I ran MACE-MPA-0 calculations in MACE for 19 tungsten-doped crystals. The table gives the resulting change in volume per atom and distance to the site's neighbours for each of them.

```
crystal	crystal structure	defect	change in volume (%)	mean distance to neighbours (Å)
VO2	P4_2/mnm	W-doped, cell of 24 atoms	3.5	1.951
Cu2ZnSnS4	I-42m	W-doped, cell of 32 atoms	3.2	2.274
SiN2	Pa-3	W-doped, cell of 48 atoms	2.3	2.046
TiO2	Pnma	W-doped, cell of 24 atoms	2.3	2.065
VGaC2	R3m	W-doped, cell of 28 atoms	0.6	2.013
MoF3	R-3c	W-doped, cell of 32 atoms	0.3	2.126
MgMoO4	C2/m	W-doped, cell of 24 atoms	0.2	1.815
YTaO4	P2/c	W-doped, cell of 24 atoms	0.0	2.029
TaN	WC type	W-doped, −2.4% biaxial strain in the (0001) plane, cell of 36 atoms	-0.1	2.194
ZrTiTaN3	P3m1	W-doped, cell of 24 atoms	-0.1	2.231
HfO2	P2_1/c	W-doped, cell of 24 atoms	-0.2	2.156
Li2NbAsO6	R3	W-doped, cell of 40 atoms	-0.3	1.962
NbN	NiAs type	W-doped, cell of 36 atoms	-0.3	2.191
Ta3Au	Pm-3n	W-doped, cell of 32 atoms	-0.4	3.000
TaNbCo6	P4/mmm	W-doped, cell of 32 atoms	-0.4	2.546
Ag	fcc	W-doped, cell of 27 atoms	-0.6	2.914
TaB2	P6/mmm	W-doped, cell of 24 atoms	-0.6	2.432
ScCu	CsCl type	W-doped, cell of 32 atoms	-2.5	2.754
ScCd3	P6_3/mmc	W-doped, cell of 24 atoms	-3.1	3.042
```

I see a tendency for change in volume per atom and distance to the site's neighbours to move in opposite directions, with some exceptions. Among the exceptions I count W-doped Cu2ZnSnS4 and W-doped Li2NbAsO6. Here the crystal with the larger change in volume per atom, W-doped Cu2ZnSnS4 (3.2 % against -0.3 %), has the larger distance to the site's neighbours (2.274 Å against 1.962 Å). The change in volume per atom ranges from -3.1 % for W-doped ScCd3 up to 3.5 % for W-doped VO2.